# Crystals that contain cadmium and their density and longitudinal speed of sound

Listed here are 18 crystals that contain cadmium with their density and longitudinal speed of sound. All values were calculated with PET-OMat-S+D3(BJ) in UPET.

```
crystal             density (g/cm³)  longitudinal speed of sound (km/s)
Cd2Ge2AsP3 (C2)                 4.9                                 4.8
BeCd5SeS5 (Cm)                  4.8                                 4.2
Sc4CdAs4S (R3m)                 3.8                                 4.1
CdS (wurtzite)                  4.8                                 4.1
Cd2AsP3 (C2)                    4.8                                 3.9
CdCu2SiTe4 (Aem2)               5.9                                 3.7
Cd6TeSe2S3 (P31m)               5.3                                 3.6
Cd4TeSeS2 (I-4)                 5.3                                 3.6
Zn3Cd3Te4S2 (Pm)                5.5                                 3.6
Cd6Te2SeS3 (P31m)               5.3                                 3.5
Cd4TeSe2S (P-42m)               5.5                                 3.5
Cd6Te4SeS (P3)                  5.6                                 3.3
CdTe (wurtzite)                 5.7                                 3.1
Cd3HgTe2SeS (Cm)                6.1                                 3.1
Cd5HgTe3Se3 (Cm)                6.0                                 3.1
Cd3Hg3Te4S2 (Pm)                6.6                                 3.0
CdTe (zinc blende)              5.7                                 3.0
Cd3HgTe3S (R3m)                 6.2                                 2.9
```

The longitudinal speed of sound ranges from 2.9 km/s for Cd3HgTe3S to 4.8 km/s for Cd2Ge2AsP3. Crystals with a higher longitudinal speed of sound mostly have a lower density.

One case against the tendency: CdCu2SiTe4, with a higher longitudinal speed of sound than Cd6Te2SeS3 (3.7 km/s against 3.5 km/s), has a density of 5.9 g/cm³, which is higher than the 5.3 g/cm³ of Cd6Te2SeS3. The 13 crystals that contain tellurium have a mean longitudinal speed of sound of 3.3 km/s, while the others average 4.2 km/s.